Here you will find calculated values of the formation energy and mean nearest-neighbour distance for 15 crystals of space group Pmm2 that contain phosphorus. The calculations were done with PBEsol in CP2K 2026.2. Unlike the other columns, the mean atomic mass was not calculated but taken from the formula of each crystal.

```
crystal       formation energy (eV/atom)  mean atomic mass (u)  mean nearest-neighbour distance (Å)
Ta2NbMoP4                        −0.9651                  84.3                                2.489
Ta2WMoP4                         −0.7942                  95.7                                2.469
BaPbPBr                          −0.7549                 113.9                                2.918
SrPbPBr                          −0.7424                 101.4                                2.834
CaPbPBr                          −0.7395                  89.5                                2.749
Ta2ReMoP4                        −0.7102                  96.0                                2.455
Al4SbAsP2                        −0.3968                  45.8                                2.451
Al3InSbAsP2                      −0.3296                  56.8                                2.470
CoPdAsP                          −0.2952                  67.8                                2.351
Al2In2SbAsP2                     −0.2637                  67.8                                2.504
AlIn3SbAsP2                      −0.2072                  78.8                                2.539
In4SbAsP2                        −0.1552                  89.7                                2.624
AlIn3Sb2P2                       −0.1465                  84.6                                2.601
GaInSbP                          −0.1392                  84.3                                2.534
B4SbAsP2                         −0.0266                  37.7                                2.035
```

BaPbPBr has the largest mean nearest-neighbour distance in this set, 2.918 Å, while B4SbAsP2 has the smallest, 2.035 Å. There is a tendency, with some exceptions, for the mean atomic mass to be higher in crystals where the mean nearest-neighbour distance is larger.

AlIn3SbAsP2 and Ta2ReMoP4 go against this tendency. The mean nearest-neighbour distance of AlIn3SbAsP2 (2.539 Å) is larger than that of Ta2ReMoP4 (2.455 Å), yet its mean atomic mass (78.8 u) is lower than the mean atomic mass of Ta2ReMoP4 (96.0 u). Another case is GaInSbP, whose mean nearest-neighbour distance of 2.534 Å is larger than the 2.469 Å of Ta2WMoP4, while its mean atomic mass, 84.3 u, is lower than the 95.7 u of Ta2WMoP4. Although Ta2WMoP4 and Al4SbAsP2 are almost equal in mean nearest-neighbour distance (2.469 Å against 2.451 Å), the mean atomic mass of Ta2WMoP4 is 95.7 u and that of Al4SbAsP2 is 45.8 u. Some of these crystals exist only on paper, and calculations of this kind do not show which of them can be made.